The table lists the density and volume per atom of 6 crystals of space group R3m. All values were calculated with vdW-DF-C09 in SIESTA 5.4.2.

| crystal | density (g/cm³) | volume per atom (Å³) |
|---|---|---|
| ZnSnO3 | 6.365 | 12.109 |
| InSbTeSe2 | 6.176 | 28.078 |
| Ge4Sn7C3 | 5.826 | 23.567 |
| Sc2Ge2Te4S | 5.289 | 27.129 |
| SiSn3 | 5.053 | 31.565 |
| ZnSiO3 | 4.641 | 10.123 |

The highest density in the table belongs to ZnSnO3, at 6.365 g/cm³. The lowest belongs to ZnSiO3, at 4.641 g/cm³. In this table the volume per atom and the density show no clear relation. To get the density, divide the mean atomic mass by the volume per atom. Take the mass in u and the volume in Å³. The factor 1.6605 then converts the result to g/cm³.